PBE calculations performed in VASP provide the volume per atom and density of states near the Fermi level of the 6 crystals of space group Pmma that contain tungsten collected here.

| crystal | volume per atom (Å³) | DOS within 0.2 eV of the Fermi level (states/eV per atom) |
|---|---|---|
| LiW | 16.10 | 0.769 |
| IrW | 15.17 | 0.624 |
| WMoN2 | 10.16 | 0.439 |
| PtW | 15.54 | 0.668 |
| TiRu2W | 14.80 | 0.604 |
| AgW | 16.66 | 0.732 |

With 16.66 Å³, AgW has the largest volume per atom of all entries, whereas the volume per atom of WMoN2, 10.16 Å³, is the smallest. Volume per atom and density of states near the Fermi level are positively correlated in this set: crystals whose volume per atom is larger mostly have a higher density of states near the Fermi level. One exception concerns AgW and LiW. The volume per atom is larger for AgW (16.66 Å³) than for LiW (16.10 Å³), whereas the density of states near the Fermi level is lower for AgW (0.732 states/eV per atom) than for LiW (0.769 states/eV per atom).